Using VASP with PBE, we obtained the density of states near the Fermi level, density and mean nearest-neighbour distance of 8 crystals that contain manganese, listed in the table below.

| crystal | DOS within 0.2 eV of the Fermi level (states/eV per atom) | density (g/cm³) | mean nearest-neighbour distance (Å) |
|---|---|---|---|
| MnZnH4 (Cmmm) | 0.3 | 4.3 | 1.76 |
| Mn2S3 (R-3c) | 0.5 | 4.6 | 2.28 |
| VMnP2 (P-3m1) | 0.7 | 5.4 | 2.34 |
| MnFeCo2 (Cmm2) | 1.3 | 8.4 | 2.44 |
| Mn2FeCo (P4mm) | 0.9 | 8.2 | 2.44 |
| Mn4CoNi5 (P4/mmm) | 0.9 | 7.8 | 2.51 |
| MnFe2Pd3 (P2/m) | 0.6 | 9.5 | 2.63 |
| MnHgSi (half-Heusler) | 0.5 | 7.7 | 2.71 |

As the density of states near the Fermi level grows, the density tends to grow with it, though not in every case. Mn4CoNi5 and MnFe2Pd3 go against this tendency. Mn4CoNi5 has the higher density of states near the Fermi level (0.9 states/eV per atom against 0.6 states/eV per atom), yet its density, 7.8 g/cm³, is lower than that of MnFe2Pd3, 9.5 g/cm³. The density of states near the Fermi level spans from 0.3 states/eV per atom for MnZnH4 to 1.3 states/eV per atom for MnFeCo2. Crystals that contain cobalt (3 in the table) reach a mean density of states near the Fermi level of 1.0 states/eV per atom, compared with 0.5 states/eV per atom for the rest.